We calculated the work function and density of states near the Fermi level of 9 films that contain silver with PBEsol in SIESTA 5.4.2. The results are collected in the table. The crystal structures were relaxed beforehand with r2SCAN.

| crystal | crystal structure | film | work function (eV) | DOS within 0.2 eV of the Fermi level (states/eV per atom) |
|---|---|---|---|---|
| Ag2Pd7(10-11) | P-31m | 10.6 Å | 4.8 | 1.53 |
| Zr4AgAu(110) | P4/mmm | 4.6 Å | 3.4 | 1.40 |
| TiCu2AgW(110) | I4mm | 3.8 Å | 3.9 | 1.17 |
| YAg(110) | CsCl type | 15.2 Å | 2.9 | 0.81 |
| NiCu2Ag(110) | P4mm | 7.6 Å | 4.5 | 0.68 |
| AgSnBi(11-20) | R-3m | 4.5 Å | 4.2 | 0.54 |
| Zn2Ag(10-10) | P6_3/mmc | 8.8 Å | 4.1 | 0.36 |
| AlAg4(10-11) | R-3m | 10.0 Å | 4.1 | 0.29 |
| CuAg(001) | P2_1/m | 17.9 Å | 4.3 | 0.27 |

The density of states near the Fermi level does not follow the work function in any clear way here.